# Elemental crystals, computed net spin moment per atom, density of states near the Fermi level, Fermi velocity and volume per atom

Below are net spin moment per atom, density of states near the Fermi level, Fermi velocity and volume per atom of 8 elemental crystals. The values come from optB88-vdW calculations run in VASP 6.6.1.

<table>
<tr><th>crystal</th><th>structure</th><th>net moment per atom (μB)</th><th>DOS within 0.2 eV of the Fermi level (states/eV per atom)</th><th>mean Fermi velocity (×10⁵ m/s)</th><th>volume per atom (Å³)</th></tr>
<tr><td>Co</td><td>hcp</td><td>1.57</td><td>0.9</td><td>3.4</td><td>10.7</td></tr>
<tr><td>Fe</td><td>bcc</td><td>2.14</td><td>1.0</td><td>4.0</td><td>11.2</td></tr>
<tr><td>Co</td><td>fcc</td><td>1.63</td><td>1.2</td><td>3.6</td><td>10.8</td></tr>
<tr><td>Co</td><td>I4/mmm</td><td>1.70</td><td>1.3</td><td>3.4</td><td>10.9</td></tr>
<tr><td>Ni</td><td>I4/mmm</td><td>0.56</td><td>1.4</td><td>3.2</td><td>10.9</td></tr>
<tr><td>Ni</td><td>fcc</td><td>0.61</td><td>1.7</td><td>2.7</td><td>10.8</td></tr>
<tr><td>Mn</td><td>bcc</td><td>0.69</td><td>2.1</td><td>2.8</td><td>10.8</td></tr>
<tr><td>Ti</td><td>bcc</td><td>0.00</td><td>2.2</td><td>3.0</td><td>16.9</td></tr>
</table>

Crystals with a larger net spin moment per atom mostly have a higher Fermi velocity as well. Ni (fcc) and Ti break the pattern. Net spin moment per atom: 0.61 μB for Ni (fcc), 0.00 μB for Ti. Fermi velocity: 2.7 ×10⁵ m/s for Ni (fcc), 3.0 ×10⁵ m/s for Ti, so the Fermi velocity of Ni (fcc) is lower. Comparing Mn with Ni (I4/mmm) gives a further exception. With 0.69 μB, the net spin moment per atom of Mn is larger than the 0.56 μB of Ni (I4/mmm), but the Fermi velocity of Mn is lower: 2.8 ×10⁵ m/s versus 3.2 ×10⁵ m/s. Averaged over the 3 crystals that contain cobalt, net spin moment per atom is 1.63 μB. Over the remaining crystals it is 0.80 μB. Of all entries, Fe shows the largest net spin moment per atom (2.14 μB) and Ti the smallest (0.00 μB).